Calculated volume per atom and maximum atomic spin moment of crystals of space group Pbam

Below are volume per atom and maximum atomic spin moment for 11 crystals of space group Pbam. These are calculated values, obtained with PBE+U in VASP 6.6.1. The atomic mass column is taken from the formula. It was not calculated.

| crystal | mean atomic mass (u) | volume per atom (Å³) | max. spin moment of an atom (μB) |
|---|---|---|---|
| V2Ga2Bi2O9 | 54 | 14.10 | 1.9 |
| V2In2Bi2O9 | 60 | 15.45 | 1.9 |
| V2Rh4O9 | 44 | 11.93 | 1.9 |
| RbMnOF3 | 36 | 16.19 | 3.7 |
| Al2Co2Sb2O9 | 37 | 11.89 | 0.0 |
| V4Sb2O9 | 39 | 14.20 | 1.9 |
| CdCoO2 | 51 | 13.19 | 2.6 |
| GdWB4 | 64 | 10.83 | 6.9 |
| V2Al2Bi2O9 | 48 | 13.55 | 1.9 |
| GdRuC4 | 51 | 10.91 | 6.9 |
| Al2Ni2Sb2O9 | 37 | 13.11 | 1.7 |

For these crystals, the mean atomic mass and the volume per atom appear unrelated. The volume per atom grows at each step down the group in the series V2Al2Bi2O9 13.55 Å³, V2Ga2Bi2O9 14.10 Å³, V2In2Bi2O9 15.45 Å³. The 3 crystals that contain bismuth have a mean volume per atom of 14.37 Å³. The others have a mean of 12.78 Å³. Of all crystals listed, RbMnOF3 has the largest volume per atom (16.19 Å³) and GdWB4 the smallest (10.83 Å³).